We list below the Poisson's ratio, density of states near the Fermi level and transverse speed of sound of 11 crystals that contain zirconium. None of these numbers is measured: all come from PBEsol calculations run in VASP.

```
crystal,Poisson's ratio,DOS within 0.2 eV of the Fermi level (states/eV per atom),transverse speed of sound (km/s)
MgZrGaRu (F-43m),0.36,0.6,2.4
ZrTaSi2 (P4/mmm),0.32,0.5,2.8
ZrTaGe2 (P4/mmm),0.31,0.5,2.5
ZrB (rock salt),0.28,0.6,3.8
ZrHfN2 (P4/mmm),0.25,0.3,3.9
ZrNb2MoN4 (P-3m1),0.24,0.4,4.8
ZrNbCN (P4/mmm),0.23,0.4,5.0
ZrTi2C3 (I4/mmm),0.21,0.1,5.6
ZrAl6W (P4/mmm),0.21,0.4,4.0
ZrTaC2 (P4/mmm),0.21,0.3,4.5
Zr2TaC3 (I4/mmm),0.20,0.2,4.7
```

The Poisson's ratio ranges from 0.20 for Zr2TaC3 up to 0.36 for MgZrGaRu. As a rule of thumb, a higher Poisson's ratio goes with a higher density of states near the Fermi level in this table, with some exceptions. One exception: ZrHfN2 has a higher Poisson's ratio than ZrAl6W (0.25 against 0.21), while its density of states near the Fermi level is lower (0.3 states/eV per atom against 0.4 states/eV per atom). The 4 crystals that contain carbon have a mean Poisson's ratio of 0.21, the others one of 0.28.